Calculated with PBE in the unnamed code, the maximum shift of a host atom and outward shift of the neighbours of 12 point defects in crystals that contain yttrium are collected in the table below.

```
crystal	crystal structure	defect	max. shift of a host atom (Å)	mean outward shift of neighbours (Å)
YAlGa4N6	Cm	Ga vacancy (site 2 of 2), cell of 35 atoms	0.21	0.116
YZrCl2	–	Y-on-Zr antisite, sheet, cell of 36 atoms	0.19	0.192
YSc2Al2InN6	P1	Sc vacancy (site 2 of 2), cell of 35 atoms	0.50	0.326
YSc2In3N6	Cm	In vacancy (site 2 of 3), cell of 23 atoms	0.16	0.121
Y2InTl5	I4/mmm	In vacancy, cell of 31 atoms	0.12	-0.046
YScInN3	P3m1	Sc-on-In antisite, cell of 24 atoms	0.06	-0.050
LaY	R3m	La vacancy (site 1 of 3), cell of 23 atoms	0.06	-0.015
LuYAl2O6	Imm2	Lu vacancy, cell of 39 atoms	0.18	0.177
Lu2YN3	Immm	N vacancy (site 1 of 2), cell of 29 atoms	0.10	0.080
Y2BiO2	I4/mmm	O vacancy, cell of 24 atoms	0.11	0.100
Y3ScCu4	Im-3m	Y-on-Cu antisite, cell of 32 atoms	0.18	0.172
Y2Al2GaInN6	P1	In-on-Y antisite (site 1 of 2), cell of 36 atoms	0.12	-0.057
```

Where the outward shift of the neighbours is larger, the maximum shift of a host atom is usually larger too. The La vacancy in LaY and the In-on-Y antisite in Y2Al2GaInN6 run against this tendency: the La vacancy in LaY has the larger outward shift of the neighbours (-0.015 Å against -0.057 Å), yet its maximum shift of a host atom is smaller, 0.06 Å against 0.12 Å. The Sc vacancy in YSc2Al2InN6 has the largest outward shift of the neighbours, 0.326 Å, while the In-on-Y antisite in Y2Al2GaInN6 has the smallest, -0.057 Å.